Calculated mean nearest-neighbour distance, work function and surface energy for films with (010) faces

For 9 films with (010) faces, we calculated the mean nearest-neighbour distance, work function and surface energy with PBE in Quantum ESPRESSO, and the results are gathered in the table below.

| crystal | crystal structure | film | mean nearest-neighbour distance (Å) | work function (eV) | surface energy (J/m²) |
|---|---|---|---|---|---|
| CoTe2(010) | Pnnm | 12.6 Å | 2.5280 | 4.76 | 0.3 |
| Ag3O4(010) | P2_1/c | 4.6 Å | 2.0042 | 6.37 | 0.9 |
| NiGe(010) | Pnma | 7.0 Å | 2.3477 | 4.55 | 1.4 |
| YNbSi4(010) | Amm2 | 5.5 Å | 2.5726 | 4.15 | 1.6 |
| Hf2Nb3(010) | Fmmm | 4.9 Å | 2.7647 | 4.34 | 1.7 |
| HfTiSi4(010) | Amm2 | 3.6 Å | 2.4352 | 4.53 | 1.9 |
| ZrPtSi(010) | Pnma | 7.8 Å | 2.5373 | 4.40 | 2.3 |
| WMoSi4(010) | Pmmn | 3.9 Å | 2.5108 | 4.49 | 2.3 |
| NbMo(010) | Cmmm | 11.5 Å | 2.7418 | 4.50 | 2.5 |

Hf2Nb3(010) has the largest mean nearest-neighbour distance of the table, 2.7647 Å. At the other end is Ag3O4(010), with 2.0042 Å. There is a general tendency for the mean nearest-neighbour distance to be smaller in crystals whose work function is larger.

Compare CoTe2(010) with HfTiSi4(010). Although the work function of CoTe2(010) (4.76 eV) is larger than that of HfTiSi4(010) (4.53 eV), the mean nearest-neighbour distance of CoTe2(010) (2.5280 Å) is larger than that of HfTiSi4(010) (2.4352 Å). NbMo(010) and ZrPtSi(010) form a further exception. The work function of NbMo(010) is larger (4.50 eV against 4.40 eV for ZrPtSi(010)), while the mean nearest-neighbour distance of NbMo(010) is larger, with 2.7418 Å against 2.5373 Å.